### Results for maximum shift of a host atom, defect formation energy and outward shift of the neighbours of phosphorus vacancies in crystals that contain phosphorus

Below, 8 phosphorus vacancies in crystals that contain phosphorus are listed together with their maximum shift of a host atom, defect formation energy and outward shift of the neighbours, which were obtained from PBEsol calculations in the unnamed code.

<table>
<tr><th>crystal</th><th>crystal structure</th><th>defect</th><th>max. shift of a host atom (Å)</th><th>defect formation energy (eV)</th><th>mean outward shift of neighbours (Å)</th></tr>
<tr><td>Al4CdP4Se</td><td>R3m</td><td>P vacancy (site 3 of 4), cell of 39 atoms</td><td>0.37</td><td>4.0</td><td>-0.16</td></tr>
<tr><td>GaP</td><td>zinc blende</td><td>P vacancy, cell of 31 atoms</td><td>0.19</td><td>3.6</td><td>-0.19</td></tr>
<tr><td>Al3B2AsP4</td><td>R3m</td><td>P vacancy (site 3 of 4), cell of 39 atoms</td><td>0.38</td><td>3.1</td><td>0.38</td></tr>
<tr><td>FePI</td><td>Pmn2_1</td><td>P vacancy, cell of 23 atoms</td><td>0.29</td><td>2.9</td><td>0.19</td></tr>
<tr><td>Ga3In4AsP6</td><td>Cm</td><td>P vacancy (site 2 of 6), cell of 27 atoms</td><td>0.47</td><td>2.8</td><td>-0.19</td></tr>
<tr><td>AlGa2In2P5</td><td>Cm</td><td>P vacancy (next to 2 Ga and 2 In), cell of 29 atoms</td><td>0.49</td><td>2.7</td><td>-0.19</td></tr>
<tr><td>Cu4SnP10</td><td>R3m</td><td>P vacancy (site 4 of 4), cell of 29 atoms</td><td>0.40</td><td>2.1</td><td>-0.10</td></tr>
<tr><td>Cd2Sn2Sb3P</td><td>C2</td><td>P vacancy, cell of 31 atoms</td><td>0.67</td><td>1.3</td><td>-0.45</td></tr>
</table>

Crystals with a higher defect formation energy tend to have a smaller maximum shift of a host atom. An exception is found in the P vacancy in Al4CdP4Se and the P vacancy in GaP: the defect formation energy of the P vacancy in Al4CdP4Se is higher (4.0 eV against 3.6 eV), yet its maximum shift of a host atom is larger (0.37 Å against 0.19 Å). For the P vacancy in Al4CdP4Se a defect formation energy of 4.0 eV was obtained, the highest in the set, and for the P vacancy in Cd2Sn2Sb3P one of 1.3 eV, the lowest.

Only neutral defects are treated, and the energies are stated for exchange of atoms with the pure elements.